I calculated the surface energy and density of states near the Fermi level of 9 films with (0001) faces with r2SCAN, using VASP 6.6.1, and put the results in the table below.

| crystal | crystal structure | film | surface energy (J/m²) | DOS within 0.2 eV of the Fermi level (states/eV per atom) |
|---|---|---|---|---|
| Cu(0001) | hcp | 10.3 Å | 1.6 | 0.34 |
| Li3Ga2(0001) | R-3m | 4.6 Å | 0.7 | 0.55 |
| Zr3Al(0001) | P6_3/mmc | 5.0 Å | 1.8 | 1.85 |
| ScCd3(0001) | P6_3/mmc | 4.8 Å | 0.9 | 1.11 |
| Cu3Sn(0001) | P6_3/mmc | 8.5 Å | 1.0 | 0.27 |
| Ga2InAu2(0001) | P6_3/mmc | 6.4 Å | 0.7 | 0.33 |
| Cu3Ge(0001) | P6_3/mmc | 12.5 Å | 1.0 | 0.28 |
| La(0001) | hcp | 6.0 Å | 0.7 | 1.48 |
| In(0001) | hcp | 13.2 Å | 0.4 | 0.48 |

In this set, the surface energy and the density of states near the Fermi level don't seem to be connected in any obvious way.